We calculated the net spin moment per atom and band gap on the k-point mesh of 11 crystals of space group P2_1/m with r2SCAN in VASP, and the results are listed below. For the geometry, we relied on structures that had already been relaxed with PBE+U. Gaps under 0.1 eV are given as zero.

| crystal | net moment per atom (μB) | gap on the k-point mesh (eV) |
|---|---|---|
| Cs2VTlO4 | 0.000 | 3.7 |
| KCrO2F | 0.400 | 1.2 |
| Li2Ti2MnO7 | 0.250 | 1.0 |
| SrV2MnO8 | 0.250 | 0.6 |
| V2MnSnO6 | 0.100 | 0.5 |
| V3AuO8 | 0.000 | 0.3 |
| Ba2CrP2O9 | 0.143 | 0.0 |
| MnTl3CoO8 | 0.011 | 0.0 |
| CrNiAgO4 | 0.000 | 0.0 |
| CrReO3F2 | 0.429 | 0.0 |
| V3InO7 | 0.364 | 0.0 |

In this table, the net spin moment per atom and the band gap on the k-point mesh show no clear relation to each other.